Here are 8 crystals that contain oxygen with their mean nearest-neighbour distance, effective hole mass and maximum atomic spin moment, all calculated with PBE in VASP.

| crystal | structure | mean nearest-neighbour distance (Å) | hole mass (mₑ) | max. spin moment of an atom (μB) |
|---|---|---|---|---|
| CrBiO3 | R32 | 2.10 | 0.77 | 2.8 |
| Ba4Nb2AlFeO12 | Amm2 | 2.12 | 1.41 | 3.9 |
| NbCoMo2O10 | P4mm | 1.76 | 1.69 | 2.7 |
| Sr2MnO4 | I4/mmm | 2.10 | 2.05 | 2.6 |
| BaMn2PbO6 | P-6m2 | 2.10 | 2.46 | 2.7 |
| CrGaO3 | R3c | 1.95 | 2.98 | 2.8 |
| KNiO2 | I-42d | 2.07 | 3.25 | 1.3 |
| Li6CoO4 | P4_2/nmc | 1.94 | 4.36 | 2.4 |

The maximum atomic spin moment is largest for Ba4Nb2AlFeO12, at 3.9 μB, and smallest for KNiO2, at 1.3 μB. On the whole, the maximum atomic spin moment falls as the effective hole mass rises: where the effective hole mass is larger, the maximum atomic spin moment tends to be smaller. CrGaO3 and NbCoMo2O10 go against this: CrGaO3 has the larger effective hole mass (2.98 mₑ against 1.69 mₑ), yet its maximum atomic spin moment is larger, 2.8 μB against 2.7 μB.